## Minimum optical phonon frequency, density, maximum zone-centre phonon frequency without LO shift and volume per atom across crystals that contain germanium

The table below lists the minimum optical phonon frequency, density, maximum zone-centre phonon frequency without LO shift and volume per atom of 10 crystals that contain germanium, all calculated with PBEsol in VASP.

```
crystal,min. optical phonon at Γ (cm⁻¹),density (g/cm³),"max. phonon at Γ, no LO shift (cm⁻¹)",volume per atom (Å³)
BaMgGe (half-Heusler),148.69,4.1,177.7,31.832
Hf4PdPt3Ge4 (P-43m),97.11,12.5,212.8,18.821
Ge3Sn (P-3m1),37.48,5.4,274.5,25.650
CaCoNiGe2 (I-4m2),121.36,6.3,278.7,15.893
MgGeS3 (R-3),100.56,3.4,365.8,18.790
CaAlGe (P-6m2),40.36,3.5,375.9,22.274
SiGe2 (Imm2),83.27,4.4,401.9,21.728
Nb2GeO6 (P-3m1),-91.87,6.2,715.7,10.623
TiGeO4 (P-4m2),135.43,5.3,727.3,9.707
Sc2GeSnO7 (Cm),40.34,4.5,930.3,13.321
```

On the whole, volume per atom goes down as maximum zone-centre phonon frequency without LO shift goes up: where the maximum zone-centre phonon frequency without LO shift is higher, the volume per atom tends to be smaller. This does not hold for SiGe2 and CaCoNiGe2, though: the maximum zone-centre phonon frequency without LO shift of SiGe2 is higher (401.9 cm⁻¹ compared with 278.7 cm⁻¹), yet its volume per atom is larger than that of CaCoNiGe2 (21.728 Å³ compared with 15.893 Å³).

A negative number in the phonon table marks an imaginary frequency. That means the structure is not stable in this form.